# Calculated effective electron mass and formation energy of crystals that contain phosphorus

This table holds 15 crystals that contain phosphorus. Each row gives the effective electron mass and formation energy, calculated with PBEsol in VASP.

| crystal | electron mass (mₑ) | formation energy (eV/atom) |
|---|---|---|
| Cd2Ge2AsP3 (C2) | 0.05 | -0.078 |
| Mg3Cd3P4 (P-42m) | 0.07 | -0.160 |
| InP (zinc blende) | 0.05 | -0.204 |
| Ga3InB2P6 (C2) | 0.48 | -0.243 |
| CsTlP2S6 (Imm2) | 0.75 | -0.527 |
| Al5AsP4 (R3m) | 0.32 | -0.541 |
| Al4PN3 (Pm-3m) | 0.26 | -0.600 |
| CsMg4As2P (P4/mmm) | 0.33 | -0.656 |
| Al3B3P2N4 (Cm) | 0.73 | -0.710 |
| Mg4PNCl2 (I-4m2) | 0.23 | -1.038 |
| ZnAgPO4 (I-4) | 0.43 | -1.644 |
| Si2As3PO14 (P1) | 0.49 | -1.771 |
| Na6Mn2AsPC2O14 (Pm) | 0.56 | -1.828 |
| NaPF4 (Cmcm) | 1.45 | -2.431 |
| NbPO5 (Pnma) | 0.81 | -2.608 |

- The formation energy of Cd2Ge2AsP3 is -0.078 eV/atom. This is the highest value here. The lowest value belongs to NbPO5, at -2.608 eV/atom.
- As a rule, a larger effective electron mass comes with a lower formation energy. The rule is a tendency, not a law.
- An exception is Ga3InB2P6 against Mg4PNCl2: Ga3InB2P6 has the larger effective electron mass of the two (0.48 mₑ against 0.23 mₑ), yet its formation energy of -0.243 eV/atom is higher than that of Mg4PNCl2 (-1.038 eV/atom).
- The mean formation energy is -1.963 eV/atom for the 4 crystals that contain oxygen and -0.653 eV/atom for all others.